Here we compare 6 sheets that contain iron by their mean nearest-neighbour distance and work function. All values come from calculations with WC in SIESTA 5.4.2.

| crystal | mean nearest-neighbour distance (Å) | work function (eV) |
|---|---|---|
| FeClO | 2.0707 | 6.40 |
| CrFeO4 | 1.8862 | 7.13 |
| FeBr2 | 2.5894 | 5.06 |
| FePTe3 | 2.4866 | 4.68 |
| FeCl2 | 2.4390 | 5.38 |
| FeI2 | 2.7952 | 4.80 |

- As a rule, the mean nearest-neighbour distance is smaller where the work function is larger.
- Compare FeBr2 with FePTe3: the work function is 5.06 eV for FeBr2 and 4.68 eV for FePTe3, while the mean nearest-neighbour distance is 2.5894 Å and 2.4866 Å. So the crystal with the larger work function here has the larger mean nearest-neighbour distance.
- The work function ranges from 4.68 eV for FePTe3 to 7.13 eV for CrFeO4.